The unnamed code was used with r2SCAN for all entries. The table holds effective electron mass and volume per atom. It covers 15 crystals of space group Immm that contain oxygen.

| crystal | electron mass (mₑ) | volume per atom (Å³) |
|---|---|---|
| RbO | 0.68 | 22.11 |
| NaLiCu2O2 | 0.77 | 13.34 |
| Si3SnO8 | 0.36 | 8.85 |
| SrCd2O3 | 0.23 | 14.93 |
| Ba3SrO8 | 0.60 | 15.97 |
| ZrHf2Si4SnO16 | 0.79 | 10.11 |
| Si3GeO8 | 0.44 | 8.16 |
| HfTiSi2O8 | 0.90 | 9.62 |
| CsO | 0.59 | 26.31 |
| Zr2GeO6 | 0.57 | 10.37 |
| KNaBi8I2O12 | 0.35 | 25.65 |
| Ba2SrCaO8 | 0.66 | 14.97 |
| SiGeSn2O8 | 0.26 | 10.25 |
| SiGe2SnO8 | 0.29 | 9.63 |
| Sc2TaN3O | 0.24 | 12.59 |

Among these crystals, HfTiSi2O8 has the largest effective electron mass. SrCd2O3 has the smallest one. Sort the crystals by volume per atom. The effective electron mass then shows no clear order. The volume per atom of SrCd2O3 is 14.93 Å³. The volume per atom of Ba2SrCaO8 is 14.97 Å³, nearly the same. The effective electron mass is 0.23 mₑ for SrCd2O3 and 0.66 mₑ for Ba2SrCaO8.